# Calculated maximum zone-centre phonon frequency without LO shift, volume per atom, bulk modulus and Poisson's ratio of crystals that contain tantalum

This entry collects maximum zone-centre phonon frequency without LO shift, volume per atom, bulk modulus and Poisson's ratio for 9 crystals that contain tantalum. The values come from PBEsol calculations carried out in GPAW 26.7.0.

```
crystal                max. phonon at Γ, no LO shift (cm⁻¹)  volume per atom (Å³)  bulk modulus (GPa)  Poisson's ratio
TaFeSb (half-Heusler)                                   281                 17.02              192.48           0.2838
TiTaGe2 (R-3m)                                          286                 17.19              140.31           0.3362
Ba2TaAlO6 (Fm-3m)                                       776                 12.63              175.27           0.2493
TaP (I4_1md)                                            410                 15.50              219.15           0.2675
TaW3 (Cmmm)                                             213                 16.10              292.62           0.3030
TaNbP4 (Cm)                                             446                 15.61              171.72           0.2282
Cs2TaNbO6 (P4/mmm)                                      666                 13.76              186.77           0.2286
TaCoRhRu (Pmmm)                                         232                 13.49              286.84           0.2783
TaAlCuPt (F-43m)                                        257                 14.85              202.42           0.4136
```

- TaAlCuPt has the highest Poisson's ratio in the table, at 0.4136, while TaNbP4 has the lowest, at 0.2282.
- There is a broad tendency for the maximum zone-centre phonon frequency without LO shift to fall as the Poisson's ratio rises, with some exceptions.
- Compare TiTaGe2 and TaCoRhRu: the Poisson's ratio is higher for TiTaGe2 (0.3362 as opposed to 0.2783), yet the maximum zone-centre phonon frequency without LO shift of TiTaGe2 is higher, at 286 cm⁻¹ against 232 cm⁻¹.